Here you will find 12 point defects in crystals that contain cadmium, each with its distance to the site's neighbours and change in volume per atom as calculated in UPET at the PET-OMAD-S level.

```
crystal,crystal structure,defect,mean distance to neighbours (Å),change in volume (%)
CdF2,fluorite,"Sb-doped, cell of 24 atoms",2.3012,2.154
Zn3CdO4,P-4m2,"La-doped, cell of 32 atoms",2.3099,2.275
ZnCdTe2,P-4m2,"B-doped, cell of 32 atoms",2.3311,-2.129
CdSiP2,I-42d,25% Ga,2.4181,-1.733
CdPt5As,P4/mmm,"Si-doped, cell of 28 atoms",2.4539,-0.836
Li2ZnCdP2,R3m,"Pd-doped, +2% biaxial strain in the (0001) plane, cell of 24 atoms",2.4981,-0.627
Cd3TeSe2,P3m1,25% P,2.5505,-2.400
Al2CdSe4,I4_1/amd,"Hg-doped, cell of 28 atoms",2.6088,0.167
Mg2Cd2Te3Se,Cm,12.5% In,2.7871,0.635
ZnCdHg2Te4,I-4,"In-doped, cell of 32 atoms",2.8228,0.541
CdPbTeSe,R3m,"Sb-doped, cell of 28 atoms",3.0401,-0.337
Zr4AlCdC2,P-6m2,"Zn-doped, −0.75% biaxial strain in the (0001) plane, cell of 32 atoms",3.1533,-0.180
```

No clear link between the distance to the site's neighbours and the change in volume per atom shows up in these results.